**Table of maximum atomic spin moment and maximum gap near the Fermi level for point defects in crystals that contain oxygen**

For 10 point defects in crystals that contain oxygen I computed maximum atomic spin moment and maximum gap near the Fermi level at the r2SCAN+D3(BJ) level in VASP. The table gives the values. Before these calculations, I had relaxed the crystal structures with PBE.

<table>
<tr><th>crystal</th><th>crystal structure</th><th>defect</th><th>max. spin moment of an atom (μB)</th><th>max. gap near the Fermi level (eV)</th></tr>
<tr><td>Sr3P2O8</td><td>R-3m</td><td>Sr vacancy (6-fold site), cell of 51 atoms</td><td>0.124</td><td>6.09</td></tr>
<tr><td>SiO2</td><td>P3_121</td><td>Ga-doped, cell of 27 atoms</td><td>0.179</td><td>5.66</td></tr>
<tr><td>Mg2GeSnO6</td><td>R3</td><td>Al-doped, cell of 40 atoms</td><td>0.106</td><td>3.61</td></tr>
<tr><td>Si3GeO8</td><td>C2</td><td>12.5% N</td><td>0.600</td><td>2.88</td></tr>
<tr><td>MgZnO2</td><td>R-3m</td><td>Mg vacancy, cell of 31 atoms</td><td>0.202</td><td>2.55</td></tr>
<tr><td>Ca3SiO5</td><td>R3m</td><td>Cu-doped, cell of 27 atoms</td><td>0.569</td><td>2.10</td></tr>
<tr><td>Zn2GeSnO6</td><td>R3</td><td>Sn vacancy, cell of 39 atoms</td><td>0.385</td><td>1.74</td></tr>
<tr><td>Ga2CdO4</td><td>spinel</td><td>Ga vacancy, cell of 27 atoms</td><td>0.399</td><td>1.32</td></tr>
<tr><td>Mg2CdO3</td><td>I-4m2</td><td>25% Cu</td><td>0.659</td><td>0.70</td></tr>
<tr><td>GeSn3O8</td><td>Immm</td><td>Sn vacancy (site 2 of 2), cell of 23 atoms</td><td>0.542</td><td>0.64</td></tr>
</table>

The largest maximum gap near the Fermi level in the table belongs to the Sr vacancy in Sr3P2O8 (6.09 eV), the smallest to the Sn vacancy in GeSn3O8 (0.64 eV). As a rule, the maximum gap near the Fermi level is smaller where the maximum atomic spin moment is larger, though not in every case. Si3GeO8 with 12.5% N and the Sn vacancy in Zn2GeSnO6 are an exception. Si3GeO8 with 12.5% N has the larger maximum atomic spin moment (0.600 μB against 0.385 μB). Yet its maximum gap near the Fermi level is larger, at 2.88 eV against 1.74 eV.